Table of crystals of three elements with minimum direct gap and effective electron mass

The table holds 14 crystals of three elements. It lists their minimum direct gap and effective electron mass. VASP was used to compute these with r2SCAN. The mean atomic mass does not come from the calculations. The formula fixes it.

```
crystal	structure	mean atomic mass (u)	minimum direct gap (eV)	electron mass (mₑ)
Zn2CdSe3	Cmc2_1	80.01	1.6	0.12
CsK2P	Heusler	60.52	1.8	0.21
Ga3InO6	Cm	42.00	2.4	0.24
AgSbO3	R-3	55.53	0.6	0.25
ZrZnO3	I4/mcm	40.92	1.1	0.28
CsHgF3	cubic perovskite	78.10	3.3	0.35
Mg5ZnO6	P-6m2	23.57	3.5	0.39
LiAsH6	R-3	10.99	1.0	0.40
Cd2HgF6	P-3m1	59.93	2.5	0.42
CdPbTe2	R3m	143.70	1.7	0.43
MgSiO3	P2_1/c	20.08	5.6	0.44
Ca2GeO4	I4/mmm	30.97	4.4	0.44
HfGeO4	P-6m2	52.52	5.1	0.69
Zr4HfO10	Immm	46.89	4.0	0.89
```

Crystals with a larger minimum direct gap mostly have a larger effective electron mass as well. This is a tendency, not a strict rule. Compare Ga3InO6 with LiAsH6. The minimum direct gap is larger for Ga3InO6, at 2.4 eV against 1.0 eV. The effective electron mass of Ga3InO6, 0.24 mₑ, is nevertheless smaller than that of LiAsH6, 0.40 mₑ.